### Films that contain nickel, work function and density of states near the Fermi level

Calculated values of the work function and density of states near the Fermi level follow for 12 films that contain nickel. The method is PBEsol, and the program is GPAW 26.7.0.

| crystal | crystal structure | film | work function (eV) | DOS within 0.2 eV of the Fermi level (states/eV per atom) |
|---|---|---|---|---|
| Al2Ni3Si(110) | – | 12 Å, Si at the surface | 5.001 | 0.4 |
| AlNi(11-20) | P3m1 | 5.4 Å | 4.393 | 0.8 |
| Al2In3Ni5(10-10) | – | 8 Å, Al at the surface | 4.537 | 0.6 |
| NiGe(100) | – | 8 Å, Ge at the surface | 4.711 | 0.6 |
| InNi2Bi(100) | Pmn2_1 | 6.0 Å | 4.480 | 0.7 |
| FeNi(11-20) | R-3m | 7.4 Å | 4.353 | 1.0 |
| Ni2Pd(010) | Immm | 5.3 Å | 4.944 | 1.6 |
| CoNiB2(001) | P2_1/m | 10.7 Å | 4.731 | 0.5 |
| Fe3Ni(111) | Cu3Au type | 8.1 Å | 5.155 | 1.3 |
| Ni3Bi2As4(111) | – | 10 Å, Bi at the surface | 4.025 | 0.6 |
| Ni3BiAs2(10-10) | – | 9 Å, Bi at the surface | 4.149 | 0.7 |
| NiPdBi2(11-20) | P-3m1 | 6.3 Å | 4.469 | 0.8 |

In this table, the density of states near the Fermi level and the work function show no clear relation.